Calculated band gaps of crystals that contain oxygen

Below we give the band gaps for 7 crystals that contain oxygen, as calculated with PBEsol in GPAW. All calculations use structures that we first relax with r2SCAN. Unlike the other columns, the mean atomic mass is not a calculated result. It follows from the formula alone.

```
crystal	mean atomic mass (u)	band gap (eV)
ReWO6 (Cmmm)	58.3	0.00
Si2GeO6 (C222)	25.0	4.77
ScNbSi2O8 (I-4m2)	26.8	2.88
MgZnO2 (Cm)	30.4	1.84
HfTaRu2O8 (C2/m)	57.5	0.00
Ti2GeO6 (C2)	29.4	3.64
NaNO2 (Imm2)	17.2	2.36
```

A larger band gap mostly goes with a lower mean atomic mass in this set. Compared with NaNO2, Ti2GeO6 has a larger band gap (3.64 eV against 2.36 eV), yet a higher mean atomic mass (29.4 u against 17.2 u), contrary to the trend.

The band gaps here follow PBEsol, which usually gives smaller values than measurement.